**Values of lattice parameter a and elastic constant C11 for crystals of space group P3m1 that contain oxygen**

For 6 crystals of space group P3m1 that contain oxygen, the lattice parameter a and elastic constant C11 were computed with SevenNet-0+D3(BJ) using SevenNet, and the results are given in the table. The chemical formula fixes the mean atomic mass, so this quantity requires no calculation.

\begin{tabular}{lrrr}
\hline
crystal & mean atomic mass (u) & a (Å) & C11 (GPa) \\
\hline
LaNdO3 & 66.2 & 3.88 & 190 \\
LaLuO3 & 72.4 & 3.74 & 191 \\
LaLuY2O6 & 58.8 & 3.71 & 218 \\
MgZnCd2O4 & 47.3 & 3.42 & 137 \\
YAlO3 & 32.8 & 3.34 & 194 \\
MgZn2CdO4 & 41.4 & 3.34 & 159 \\
\hline
\end{tabular}

At 218 GPa, LaLuY2O6 has the highest elastic constant C11 in the table, and MgZnCd2O4, at 137 GPa, has the lowest. A trend linking the elastic constant C11 to the lattice parameter a cannot be discerned among these values. For the 3 crystals that contain lanthanum, the mean elastic constant C11 comes to 200 GPa, whereas the other crystals average 163 GPa.